**Maximum shift of a host atom, density of states near the Fermi level and outward shift of the neighbours of point defects in crystals that contain tin**

For 12 point defects in crystals that contain tin, the maximum shift of a host atom, density of states near the Fermi level and outward shift of the neighbours were calculated with r2SCAN. The calculations were run in the unnamed plane-wave code, and the results are collected in the table below.

| crystal | crystal structure | defect | max. shift of a host atom (Å) | DOS within 0.4 eV of the Fermi level (states/eV per atom) | mean outward shift of neighbours (Å) |
|---|---|---|---|---|---|
| Si4Sn3C3 | R3m | Si vacancy (next to 3 Si), cell of 29 atoms | 0.69 | 0.2 | -0.47 |
| Si5GeSnC | Cm | Si vacancy (site 4 of 5), cell of 31 atoms | 0.91 | 0.2 | -0.49 |
| Y4Sn3 | I-43d | Y vacancy, cell of 27 atoms | 0.34 | 0.5 | -0.06 |
| Ge2Sn3 | R-3m | Sn vacancy (next to 4 Sn), cell of 29 atoms | 0.61 | 0.2 | -0.51 |
| Sn4As3 | R-3m | Sn vacancy (3-fold site), cell of 27 atoms | 0.32 | 0.3 | 0.11 |
| CuAu5Sn6 | P-3m1 | Au vacancy (site 2 of 3), cell of 35 atoms | 0.15 | 0.3 | -0.12 |
| Cu5AgSn2 | Pmm2 | Sn vacancy (site 2 of 2), cell of 31 atoms | 0.14 | 0.3 | -0.09 |
| SnSb2Te2S2 | R-3m | Sb vacancy, cell of 27 atoms | 0.51 | 0.4 | -0.26 |
| Sn4As3P | Pm-3m | As-on-Sn antisite (next to 6 As), cell of 32 atoms | 0.15 | 0.3 | -0.06 |
| TaSn2 | I4/mcm | Ta-on-Sn antisite, cell of 24 atoms | 0.25 | 0.5 | -0.09 |
| Ge7Sn | R3m | Sn-on-Ge antisite (site 6 of 7), cell of 32 atoms | 0.13 | 0.0 | 0.11 |
| Si2GeSnC2 | I-4m2 | Ge vacancy, cell of 53 atoms | 0.41 | 0.1 | -0.22 |

- Where the outward shift of the neighbours is larger, the maximum shift of a host atom is mostly smaller.
- The Sn vacancy in Sn4As3 and the Sn vacancy in Cu5AgSn2 run against this tendency. The Sn vacancy in Sn4As3 has the larger outward shift of the neighbours (0.11 Å against -0.09 Å), yet its maximum shift of a host atom is larger (0.32 Å against 0.14 Å).
- The Y vacancy in Y4Sn3 and the Au vacancy in CuAu5Sn6 form a second exception. The Y vacancy in Y4Sn3 has the larger outward shift of the neighbours of the two, at -0.06 Å against -0.12 Å. Its maximum shift of a host atom, however, is larger than that of the Au vacancy in CuAu5Sn6, at 0.34 Å against 0.15 Å.
- Among the 3 entries that contain carbon, the mean outward shift of the neighbours is -0.39 Å. Among the other entries, it is -0.11 Å.